Calculated minimum direct gap, electron affinity and mean nearest-neighbour distance of sheets that contain bismuth

This table covers 6 sheets that contain bismuth. For each, it gives the minimum direct gap, electron affinity and mean nearest-neighbour distance, calculated with rev-vdW-DF2 in CP2K.

```
crystal            form  minimum direct gap (eV)  electron affinity (eV)  mean nearest-neighbour distance (Å)
BiSbTe3        2 layers                     0.51                   4.660                               3.1126
GeBiSbSe4  single layer                     1.04                   5.037                               2.7851
Bi2TeSe2       3 layers                     0.54                   5.357                               2.9955
PbBi2Se4       2 layers                     0.50                   5.389                               2.9870
BiSbS3     single layer                     1.34                   5.402                               2.6869
BiSBr      single layer                     1.87                   5.409                               2.8732
```

- The largest mean nearest-neighbour distance in the table belongs to BiSbTe3 (3.1126 Å). The smallest mean nearest-neighbour distance belongs to BiSbS3 (2.6869 Å).
- In most cases, a larger minimum direct gap goes with a smaller mean nearest-neighbour distance.
- Compare BiSbTe3 with PbBi2Se4. The minimum direct gap of BiSbTe3 is larger, at 0.51 eV against 0.50 eV. But its mean nearest-neighbour distance is larger, at 3.1126 Å against 2.9870 Å.